# Crystals that contain fluorine and their band gap on the k-point mesh, formation energy and volume per atom

Below you will find 18 crystals that contain fluorine. Their band gap on the k-point mesh, formation energy and volume per atom were computed with PBE+U in VASP 6.6.1. Zero stands for any gap under 0.1 eV. The mean atomic mass in the table is not a calculated result. It follows directly from the formula.

```
crystal	gap on the k-point mesh (eV)	formation energy (eV/atom)	mean atomic mass (u)	volume per atom (Å³)
InCoF4 (P2_1/c)	0.0	-2.344	41.62	14.29
Rb2NiAgF6 (Fm-3m)	0.0	-2.374	45.15	15.70
Sr3Ni2O5F2 (I4/mmm)	0.0	-2.500	41.52	13.46
VCoOF5 (P3_1)	1.8	-2.604	27.61	13.66
BaCoCuF7 (C2)	0.7	-2.725	39.28	13.81
RbCrTlF6 (Imma)	0.0	-2.744	50.65	17.64
MgCrAgF6 (P321)	2.0	-2.830	33.13	12.82
Rb3Mn2PbF9 (P4/mmm)	2.8	-2.901	49.63	18.59
Rb4SrNi3F12 (R-3m)	5.5	-2.907	41.68	17.20
K3NaMn2F8 (P-3m1)	3.4	-2.911	28.72	18.20
Li2CrF6 (P4_2/mnm)	1.7	-2.965	19.98	10.86
Rb2NaMnF6 (I4/mmm)	1.7	-3.004	36.29	16.05
K2NaCr3F12 (R-3m)	3.2	-3.086	26.95	16.11
Cs2KCr2F9 (P6_3/mmc)	4.0	-3.102	41.42	18.57
Cs2HfMn3F12 (R-3m)	3.0	-3.354	46.51	19.22
V2AlF9 (Cmcm)	2.3	-3.441	24.99	14.91
Rb2NaGdF6 (I4/m)	6.4	-3.562	46.52	18.68
KZr2MnF11 (P-1)	4.8	-3.785	32.36	16.04
```

The formation energy of Rb3Mn2PbF9 (-2.901 eV/atom) is very close to that of Rb4SrNi3F12 (-2.907 eV/atom). Their band gap on the k-point mesh, 2.8 eV and 5.5 eV, is clearly different. Crystals with a higher formation energy tend to have a smaller band gap on the k-point mesh, though not in every case. Compare Rb4SrNi3F12 with V2AlF9: Rb4SrNi3F12 has a higher formation energy (-2.907 eV/atom versus -3.441 eV/atom), and still its band gap on the k-point mesh of 5.5 eV is larger than the 2.3 eV of V2AlF9. The 3 crystals that contain cobalt have a mean band gap on the k-point mesh of 0.8 eV. For the others the mean is 2.7 eV.